## Crystals of space group R3m that contain selenium: calculated mean nearest-neighbour distance, elastic constant C12, Poisson's ratio and minimum optical phonon frequency

Calculated values of the mean nearest-neighbour distance, elastic constant C12, Poisson's ratio and minimum optical phonon frequency are reported for 12 crystals of space group R3m that contain selenium. UPET was used throughout, with PET-MAD-S 1.6 as the method.

```
crystal,mean nearest-neighbour distance (Å),C12 (GPa),Poisson's ratio,min. optical phonon at Γ (cm⁻¹)
NaAlSeS,2.33,25.69,0.35,61.5
Zr4SeS7,2.58,23.37,0.23,61.5
ZnCdSe2,2.50,36.47,0.33,43.5
Zn4CdSeS4,2.36,46.51,0.32,34.9
Zn4CdSe2S3,2.39,48.46,0.32,34.2
Zn5Te3Se2,2.54,33.18,0.28,34.1
Zn5Te4Se,2.59,31.53,0.28,31.9
Ga4CdSb4Se,2.62,29.96,0.27,30.6
Mg5Te3Se2,2.67,29.02,0.33,28.6
Mg3Pb5SeS7,2.84,39.31,0.27,26.1
CdHgTeSe,2.72,32.65,0.37,25.0
Mg2BeCd4Se7,2.53,38.98,0.35,22.3
```

When the crystals are grouped, the 3 that contain magnesium show a mean minimum optical phonon frequency of 25.7 cm⁻¹, while the remainder show 39.7 cm⁻¹. In most cases, the mean nearest-neighbour distance is smaller where the minimum optical phonon frequency is higher.

Contrary to this tendency, Ga4CdSb4Se has a higher minimum optical phonon frequency than Mg2BeCd4Se7 (30.6 cm⁻¹ against 22.3 cm⁻¹), while its mean nearest-neighbour distance is larger (2.62 Å against 2.53 Å). An additional counterexample is provided by Zr4SeS7 relative to Zn4CdSe2S3. The higher minimum optical phonon frequency is found for Zr4SeS7 (61.5 cm⁻¹, as opposed to 34.2 cm⁻¹), while the mean nearest-neighbour distance of Zr4SeS7, at 2.58 Å, is larger than that of Zn4CdSe2S3 at 2.39 Å.